### Table of Debye temperature and volume per atom for crystals of space group I-4m2 that contain nitrogen

I used the unnamed code with r2SCAN to calculate the Debye temperature and volume per atom for 10 crystals of space group I-4m2 that contain nitrogen. The table gives the values I obtained.

| crystal | elastic Debye temperature (K) | volume per atom (Å³) |
|---|---|---|
| Zr2Mo2CN | 422.1 | 14.4 |
| Ti2Mo2CN | 491.6 | 12.6 |
| Ta2Mo2CN | 497.9 | 12.8 |
| ZrHf2TaN4 | 524.8 | 11.4 |
| ZrHf2NbN4 | 560.6 | 11.5 |
| Zr2HfNbN4 | 605.0 | 11.6 |
| HfTi2TaN4 | 636.1 | 10.4 |
| Zr2HfTiN4 | 651.8 | 11.4 |
| ZrHfTi2N4 | 688.8 | 10.8 |
| AlGa2N3 | 706.8 | 11.1 |

At the top of the range for volume per atom is Zr2Mo2CN with 14.4 Å³, and at the bottom is HfTi2TaN4 with 10.4 Å³. The Debye temperature and the volume per atom mostly move in opposite directions: when the Debye temperature is higher, the volume per atom is usually smaller. For Zr2HfNbN4 and ZrHf2TaN4, the relation is reversed. The Debye temperature of Zr2HfNbN4 is higher (605.0 K against 524.8 K), but its volume per atom is larger (11.6 Å³ against 11.4 Å³). AlGa2N3 and HfTi2TaN4 also do not follow the pattern. With 706.8 K, AlGa2N3 has the higher Debye temperature of the two (HfTi2TaN4 has 636.1 K), but its volume per atom is larger: 11.1 Å³ for AlGa2N3 and 10.4 Å³ for HfTi2TaN4. Averaged over the 3 crystals that contain molybdenum, the volume per atom is 13.3 Å³. For the remaining crystals the average is 11.2 Å³. Calculations like these do not show whether all of these crystals can actually be made, and some of them exist only on paper.